For 9 crystals that contain nickel, the following table gives the density, density of states near the Fermi level and volume per atom as calculated with HISS in the unnamed plane-wave code.

| crystal | density (g/cm³) | DOS within 0.2 eV of the Fermi level (states/eV per atom) | volume per atom (Å³) |
|---|---|---|---|
| Nb2NiSi2 (Immm) | 7.2 | 0.2 | 13.86 |
| Sr2NiCuP2 (P-6m2) | 4.9 | 0.2 | 20.18 |
| NiSi2 (fluorite) | 5.0 | 0.2 | 12.75 |
| Al2Ni (P2_1/m) | 4.7 | 0.3 | 13.21 |
| NiCuO2 (I4_122) | 6.3 | 0.4 | 10.13 |
| Ti5Ni3 (P4/mmm) | 6.1 | 0.5 | 14.12 |
| NiMo3 (Pm-3n) | 10.3 | 0.7 | 13.98 |
| Ni2Ir7 (P-31m) | 20.5 | 0.7 | 13.19 |
| NiPt (CsCl type) | 16.6 | 0.9 | 12.66 |

The density of states near the Fermi level and the density mostly go up together in this table: a higher density of states near the Fermi level usually comes with a higher density. Not every crystal fits, though. Al2Ni has a higher density of states near the Fermi level than Nb2NiSi2 (0.3 states/eV per atom against 0.2 states/eV per atom), yet a lower density (4.7 g/cm³ against 7.2 g/cm³).